For 12 crystals of space group I4_1/amd we tabulate the density, transverse speed of sound and bulk modulus. These are computed results, obtained with MACE-MPA-0 using MACE.

\begin{tabular}{lrrr}
\hline
crystal & density (g/cm³) & transverse speed of sound (km/s) & bulk modulus (GPa) \\
\hline
LiInSe2 & 5.2 & 2.0 & 35 \\
YBiO4 & 6.2 & 2.2 & 98 \\
HfO2 & 8.2 & 2.4 & 165 \\
ZrO2 & 4.5 & 2.5 & 153 \\
LaAsO4 & 5.0 & 2.7 & 110 \\
NbMo & 9.3 & 2.8 & 249 \\
CoCu & 8.9 & 2.8 & 160 \\
ThSiO4 & 6.5 & 3.1 & 157 \\
SrLi4N2 & 2.4 & 3.2 & 50 \\
HfGeO4 & 7.4 & 3.2 & 199 \\
CaZnO2 & 4.7 & 3.6 & 122 \\
Si & 3.1 & 3.8 & 100 \\
\hline
\end{tabular}

For the density, the extremes are NbMo (9.3 g/cm³) and SrLi4N2 (2.4 g/cm³), the former being the highest and the latter the lowest. There is a tendency, rather than a strict rule, for a higher density to accompany a higher bulk modulus. Compare YBiO4 with ZrO2. The density is 6.2 g/cm³ for YBiO4 and 4.5 g/cm³ for ZrO2, so YBiO4 has the higher density, but its bulk modulus is lower: 98 GPa against 153 GPa.